Listed here are 10 films with (11-20) faces together with their ionisation energy, electron affinity and mean nearest-neighbour distance. The values come from LDA calculations run in Quantum ESPRESSO 7.5.

```
crystal,crystal structure,film,ionisation energy (eV),electron affinity (eV),mean nearest-neighbour distance (Å)
NaYF4(11-20),–,"8 Å, Y at the surface",7.72,1.609,2.1635
LiZnSb(11-20),P6_3mc,8.7 Å,4.21,3.583,2.6163
Zn3Cd2Se2S3(11-20),R3m,5.9 Å,6.15,4.100,2.3187
ScNbCo2Sb2(11-20),R3m,4.2 Å,4.27,4.122,2.3295
MgHgSe2(11-20),P3m1,6.4 Å,5.93,4.321,2.5269
InBP2(11-20),R3m,3.6 Å,5.55,4.417,2.0199
CdHgSeS(11-20),P3m1,6.3 Å,5.93,4.517,2.4916
GaInAsN(11-20),P3m1,5.3 Å,4.88,4.794,2.1285
AlB3As2P2(11-20),R3m,8.5 Å,5.31,4.986,1.9975
MnCdTe2(11-20),P-3m1,4.1 Å,5.21,4.995,2.7945
```

There is no clear connection between the ionisation energy and the electron affinity of these crystals.